The table lists the product of resistivity and mean free path and longitudinal speed of sound of 18 crystals that contain aluminium, calculated with PBEsol in VASP.

\begin{tabular}{lrr}
\hline
crystal & resistivity × mean free path (×10⁻¹⁶ Ω m²) & longitudinal speed of sound (km/s) \\
\hline
Al5Cu (C2/m) & 6.46 & 6.28 \\
AlMo (Cmmm) & 7.41 & 6.66 \\
Al2CoCu (Heusler) & 7.91 & 6.47 \\
NbAlRh2 (P4/mmm) & 8.26 & 6.36 \\
AlAg (R-3m) & 8.43 & 4.78 \\
TaAlCo2 (P4/mmm) & 8.44 & 5.68 \\
AlNi3 (Cu3Au type) & 9.51 & 6.50 \\
Al2CoRu (P4/mmm) & 9.78 & 7.18 \\
AlCuIr (P3m1) & 10.29 & 5.12 \\
Al2RhRu (P4/mmm) & 10.63 & 6.84 \\
ScAl3Ni2 (P-3m1) & 11.04 & 6.21 \\
AlCu (NiAs type) & 11.80 & 5.84 \\
SrAl2 (cubic Laves) & 13.04 & 5.55 \\
TiAl2Ir (I-4m2) & 13.21 & 5.68 \\
Al3Co2Ir (P-3m1) & 15.95 & 6.33 \\
AlCo (CsCl type) & 16.91 & 7.45 \\
SrAl4 (I4/mmm) & 20.39 & 5.45 \\
LiAl (Fd-3m) & 30.94 & 7.37 \\
\hline
\end{tabular}

Within this set, knowing the product of resistivity and mean free path of a crystal says little about its longitudinal speed of sound. Among these crystals, the product of resistivity and mean free path is largest for LiAl, at 30.94 ×10⁻¹⁶ Ω m², and smallest for Al5Cu, at 6.46 ×10⁻¹⁶ Ω m².